Computed Young's modulus, elastic constant C12 and elastic constant C33 of crystals of space group P-3m1

The table below lists the Young's modulus, elastic constant C12 and elastic constant C33 of 17 crystals of space group P-3m1. All values were calculated with PET-OMat-S in UPET.

```
crystal      Young's modulus (GPa)  C12 (GPa)  C33 (GPa)
AlWN2                          491      177.7      722.5
HfTa5C6                        458      165.9      495.6
Mn3Al2Co6Sb                    255      120.3      357.5
Fe2Co3Pt                       182      139.5      355.6
TiTaCrN3                       301      155.9      319.2
Zr5TaSi2C4                     265       93.5      284.2
Ta2Mo                          165      179.0      261.3
Ba3Mn4PbO12                    162       70.7      252.4
TiAl2Pd3                        92      125.8      236.9
AlCu2Ag                         92       98.3      203.8
Co2NiGe6                       101      102.5      170.5
Ni2TeSe                         65       92.1      139.3
La2O3                           98      118.0      125.5
YCd2Si2                         78       42.6      101.1
MnCoTe2                         74       19.6       78.8
Mg3As2                          58       45.0       78.2
Sr3SeS2                         74       23.0       77.5
```

Among the crystals in the table, AlWN2 has the highest Young's modulus, at 491 GPa, and Mg3As2 has the lowest Young's modulus, at 58 GPa. As a rule, though with some deviations, the crystals whose elastic constant C33 is higher are also those whose Young's modulus is higher. One deviation concerns Mn3Al2Co6Sb and TiTaCrN3. The elastic constant C33 is higher for Mn3Al2Co6Sb, at 357.5 GPa against 319.2 GPa, but the Young's modulus of Mn3Al2Co6Sb, 255 GPa, is lower than that of TiTaCrN3, 301 GPa.